For 19 crystals that contain oxygen, the volume per atom, minimum direct gap and formation energy were calculated with PBEsol using VASP. The results are given below. The column of mean atomic mass follows from composition alone.

| crystal | structure | mean atomic mass (u) | volume per atom (Å³) | minimum direct gap (eV) | formation energy (eV/atom) |
|---|---|---|---|---|---|
| Mg2ZrTiO6 | Pmm2 | 28.4 | 13.2 | 3.01 | -2.8482 |
| CuH2ClO | Cmcm | 23.4 | 11.5 | 1.48 | -0.7412 |
| ZrTi3O8 | Cm | 30.2 | 12.1 | 2.59 | -3.2299 |
| HfGe3O8 | Amm2 | 43.7 | 10.4 | 1.86 | -2.0437 |
| NaHf2BiO6 | I-42m | 68.5 | 13.0 | 2.40 | -2.7353 |
| Mg3Hf2O7 | Cmc2_1 | 45.2 | 11.2 | 4.48 | -3.1569 |
| ZrMn2SnO6 | R3 | 41.6 | 11.8 | 1.14 | -2.0920 |
| La2AlBO6 | P4/mmm | 41.2 | 10.0 | 2.96 | -2.9560 |
| CaMgC2O6 | R-3 | 18.4 | 10.6 | 5.43 | -2.2566 |
| ScBiO3 | R32 | 60.4 | 13.9 | 2.29 | -2.3767 |
| K3LiO2 | Pn-3m | 26.0 | 19.0 | 1.61 | -1.0518 |
| LaScO3 | R32 | 46.4 | 14.1 | 3.95 | -3.4728 |
| CuBiO2 | Pma2 | 76.1 | 16.3 | 1.07 | -0.7520 |
| LiAu7O4 | C2/m | 120.8 | 16.5 | 0.44 | -0.1641 |
| BaSrTiSnO6 | P4mm | 48.8 | 13.0 | 2.20 | -2.7739 |
| YNbO4 | P2_1/c | 41.0 | 13.0 | 2.18 | -3.1982 |
| YScGa2O6 | P2_1/c | 36.9 | 11.7 | 2.27 | -2.6667 |
| SrCaPb2O6 | I-42m | 63.8 | 14.4 | 0.22 | -1.7671 |
| NaLaTi2O6 | Fm-3m | 35.4 | 11.5 | 1.77 | -3.1248 |

The minimum direct gap ranges from 0.22 eV for SrCaPb2O6 to 5.43 eV for CaMgC2O6. As a rule, though with exceptions, the crystals with a larger minimum direct gap have a lower formation energy. The tendency does not hold for CaMgC2O6 and YNbO4. The minimum direct gap of CaMgC2O6 is larger, 5.43 eV against 2.18 eV, but its formation energy, -2.2566 eV/atom, is higher than that of YNbO4, -3.1982 eV/atom. ScBiO3 and NaLaTi2O6 form a further exception: ScBiO3 has the larger minimum direct gap (2.29 eV against 1.77 eV), yet its formation energy is higher than that of NaLaTi2O6 (-2.3767 eV/atom against -3.1248 eV/atom). The mean minimum direct gap is 4.31 eV among the 3 crystals that contain magnesium and 1.90 eV among the others.